## Calculated maximum zone-centre phonon frequency without LO shift, effective electron mass, minimum optical phonon frequency and density for crystals that contain antimony

Each row is one of 8 crystals that contain antimony. The columns give the maximum zone-centre phonon frequency without LO shift, effective electron mass, minimum optical phonon frequency and density. These are calculated values (WC, SIESTA 5.4.2).

\begin{tabular}{lrrrrr}
\hline
crystal & structure & max. phonon at Γ, no LO shift (cm⁻¹) & electron mass (mₑ) & min. optical phonon at Γ (cm⁻¹) & density (g/cm³) \\
\hline
TaFeSb & half-Heusler & 277.83 & 0.336 & 184.0 & 11.5 \\
LiSbSe2 & R-3m & 269.63 & 0.157 & 78.1 & 5.2 \\
BiSbAs2O10 & P-1 & 769.41 & 0.727 & 78.0 & 5.3 \\
Al2SbAs & R3m & 358.40 & 0.097 & 58.3 & 4.0 \\
Al2SbAs & P3m1 & 356.45 & 0.093 & 53.7 & 3.9 \\
Na3Sb & P6\_3/mmc & 204.76 & 0.067 & 50.3 & 2.7 \\
NaSbSeO & R3m & 288.91 & 0.300 & 43.5 & 5.1 \\
Na4HgSb2 & R-3m & 205.74 & 0.166 & 26.5 & 3.8 \\
\hline
\end{tabular}

As a rule, a larger effective electron mass comes with a higher density. There may be exceptions. Not all crystals follow it. Na4HgSb2 has a larger effective electron mass than Al2SbAs (R3m), 0.166 mₑ versus 0.097 mₑ. Its density, however, is lower: 3.8 g/cm³ versus 4.0 g/cm³. The effective electron mass spans from 0.067 mₑ for Na3Sb to 0.727 mₑ for BiSbAs2O10.